**Calculated Poisson's ratio, volume per atom and shear modulus for crystals of space group P2_1/c**

We calculated Poisson's ratio, volume per atom and shear modulus for 7 crystals of space group P2_1/c with rVV10, running the unnamed code. The values follow.

| crystal | Poisson's ratio | volume per atom (Å³) | shear modulus (GPa) |
|---|---|---|---|
| ZnPb2H6 | 0.2608 | 15.187 | 10 |
| As2TeH4C | 0.3314 | 18.932 | 3 |
| ZrSe2 | 0.2678 | 24.345 | 28 |
| TeH4CN2 | 0.3843 | 14.504 | 3 |
| Ge2SeS | 0.2635 | 23.688 | 16 |
| TeH3C4 | 0.3077 | 13.348 | 6 |
| PdSeS | 0.2995 | 21.287 | 20 |

Broadly, shear modulus rises with volume per atom. An exception is As2TeH4C. Its volume per atom, 18.932 Å³, is larger than that of TeH3C4, 13.348 Å³, but its shear modulus, 3 GPa, is lower than the 6 GPa of TeH3C4. The largest volume per atom is that of ZrSe2, at 24.345 Å³, and the smallest is that of TeH3C4, at 13.348 Å³.